### Computed outward shift of the neighbours and maximum shift of a host atom of aluminium vacancies in crystals that contain arsenic

I calculated outward shift of the neighbours and maximum shift of a host atom for 14 aluminium vacancies in crystals that contain arsenic with PBE, using VASP 6.6.1. The results are collected in the table below.

```
crystal,crystal structure,defect,mean outward shift of neighbours (Å),max. shift of a host atom (Å)
AlGaSbAs,Pmm2,"Al vacancy, cell of 31 atoms",-0.29,0.5
Al3As2P,Imm2,"Al vacancy (next to 2 As and 2 P), cell of 29 atoms",-0.07,0.1
AlAs,zinc blende,"Al vacancy, cell of 31 atoms",-0.10,0.1
Al3Sb2As,P3m1,"Al vacancy (site 3 of 6), cell of 47 atoms",-0.22,0.3
Al3SbAsP,P3m1,"Al vacancy (next to 1 As and 3 Sb), cell of 23 atoms",-0.30,0.4
Al2In2AsP3,R3m,"Al vacancy (next to 3 As and 1 P), cell of 31 atoms",0.03,0.4
Al8AsP7,R3m,"Al vacancy (site 5 of 8), cell of 47 atoms",-0.01,0.0
Al2GaSb2As,Cm,"Al vacancy (site 1 of 4), cell of 23 atoms",-0.29,0.4
Al4BAs5,R3m,"Al vacancy (site 3 of 4), cell of 39 atoms",-0.11,0.3
Al3SbAs2,P3m1,"Al vacancy (site 3 of 6), cell of 35 atoms",-0.23,0.6
Al4GaAs2P3,Imm2,"Al vacancy (next to 2 As and 2 P), cell of 29 atoms",-0.13,0.2
Al2GaAsP2,P3m1,"Al vacancy (next to 4 P), cell of 23 atoms",0.00,0.1
AlIn2SbAs2,Imm2,"Al vacancy, cell of 29 atoms",-0.24,0.4
AlGaIn2As4,Pmm2,"Al vacancy, cell of 31 atoms",-0.20,0.2
```

Crystals with a larger maximum shift of a host atom mostly have a smaller outward shift of the neighbours. This does not hold for the Al vacancy in Al2In2AsP3 and the Al vacancy in Al4GaAs2P3. Although the Al vacancy in Al2In2AsP3 has the larger maximum shift of a host atom (0.4 Å against 0.2 Å), its outward shift of the neighbours of 0.03 Å is larger than that of the Al vacancy in Al4GaAs2P3, −0.13 Å. The mean outward shift of the neighbours is −0.26 Å for the 6 crystals that contain antimony and −0.07 Å for those that do not. The largest outward shift of the neighbours in the table belongs to the Al vacancy in Al2In2AsP3 (0.03 Å), the smallest to the Al vacancy in Al3SbAsP (−0.30 Å).